### Distance to the site's neighbours, maximum atomic spin moment and change in volume per atom across a set of point defects in crystals that contain tungsten

For 6 point defects in crystals that contain tungsten, we collect here the distance to the site's neighbours, maximum atomic spin moment and change in volume per atom as calculated with PBEsol using SIESTA.

| crystal | crystal structure | defect | mean distance to neighbours (Å) | max. spin moment of an atom (μB) | change in volume (%) |
|---|---|---|---|---|---|
| BaWO4 | I4_1/a | Cs-doped, cell of 24 atoms | 2.9116 | 0.10 | 3.8 |
| WMoO6 | P4mm | 16.7% N | 1.8078 | 0.58 | 1.4 |
| SrWO4 | I4_1/a | 12.5% N | 1.8551 | 0.71 | 1.2 |
| CaWO4 | I4_1/a | Ta-doped, cell of 24 atoms | 1.8729 | 0.14 | -0.5 |
| WO3 | P4/nmm | Rh-doped, cell of 32 atoms | 1.8899 | 0.83 | -0.7 |
| TlW6O18 | P6mm | Mn-doped, cell of 25 atoms | 1.8652 | 1.62 | -1.8 |

Broadly, crystals with a larger maximum atomic spin moment tend to have a smaller change in volume per atom. Not every crystal follows this pattern. Compare WMoO6 with 16.7% N and Ta-doped CaWO4, whose maximum atomic spin moment values are 0.58 μB and 0.14 μB, respectively. Although the maximum atomic spin moment of WMoO6 with 16.7% N is larger, its change in volume per atom (1.4 %) is larger than that of Ta-doped CaWO4 (-0.5 %). The largest change in volume per atom in the table belongs to Cs-doped BaWO4 (3.8 %), and the smallest to Mn-doped TlW6O18 (-1.8 %).